This table collects minimum optical phonon frequency, minimum direct gap and effective electron mass for 7 crystals of three elements, all obtained from PBEsol calculations in the unnamed plane-wave code.

| crystal | min. optical phonon at Γ (cm⁻¹) | minimum direct gap (eV) | electron mass (mₑ) |
|---|---|---|---|
| Ge3CO8 (C2) | 97.8 | 3.414 | 0.490 |
| K5CuSb2 (R-3m) | 36.9 | 0.998 | 0.190 |
| PbSb2O6 (P-31m) | 75.1 | 2.377 | 0.404 |
| Al2InP3 (P3m1) | 63.4 | 1.845 | 0.341 |
| HfPbO3 (cubic perovskite) | -119.1 | 2.374 | 0.263 |
| SnSiO4 (I-4) | 118.1 | 3.536 | 0.600 |
| Zr3HfO8 (I-42m) | 83.9 | 4.127 | 0.784 |

The minimum optical phonon frequency and the effective electron mass tend to rise together. Where the minimum optical phonon frequency is higher, the effective electron mass is mostly larger. One exception is Ge3CO8 against Zr3HfO8: Ge3CO8 has the higher minimum optical phonon frequency (97.8 cm⁻¹ against 83.9 cm⁻¹), yet its effective electron mass is smaller (0.490 mₑ against 0.784 mₑ). SnSiO4 has the highest minimum optical phonon frequency in the table, 118.1 cm⁻¹, and HfPbO3 the lowest, -119.1 cm⁻¹. Where the phonon table shows a negative frequency, read it as imaginary. Such a frequency shows that the structure is not stable in this form.